Computed distance to the site's neighbours, maximum atomic spin moment and maximum gap near the Fermi level for copper-doped crystals

What the table holds is the distance to the site's neighbours, maximum atomic spin moment and maximum gap near the Fermi level of 6 copper-doped crystals, and every value comes from a PBEsol calculation run in the unnamed plane-wave code.

```
crystal     crystal structure                      defect  mean distance to neighbours (Å)  max. spin moment of an atom (μB)  max. gap near the Fermi level (eV)
MgTiGeO5                 Amm2  Cu-doped, cell of 48 atoms                           2.1385                             0.572                                 1.2
MgCdSiSnO6                 R3  Cu-doped, cell of 40 atoms                           2.1607                             0.611                                 1.4
MgWO4                    P2/c  Cu-doped, cell of 24 atoms                           2.0751                             0.630                                 1.9
MgMoO4                   C2/m  Cu-doped, cell of 24 atoms                           2.0786                             0.626                                 2.1
MgGeO3                    R-3  Cu-doped, cell of 40 atoms                           2.1144                             0.628                                 2.2
GeO2                 P4_12_12  Cu-doped, cell of 24 atoms                           1.8097                             1.031                                 2.3
```

There's a trend here: go to a larger distance to the site's neighbours and the maximum atomic spin moment tends to be smaller. Take Cu-doped MgCdSiSnO6 and Cu-doped MgTiGeO5, though. The distance to the site's neighbours of Cu-doped MgCdSiSnO6 is larger, 2.1607 Å to 2.1385 Å, but its maximum atomic spin moment, at 0.611 μB, is larger than the 0.572 μB of Cu-doped MgTiGeO5. Nothing in the table has a maximum atomic spin moment above that of Cu-doped GeO2, 1.031 μB, or below that of Cu-doped MgTiGeO5, 0.572 μB.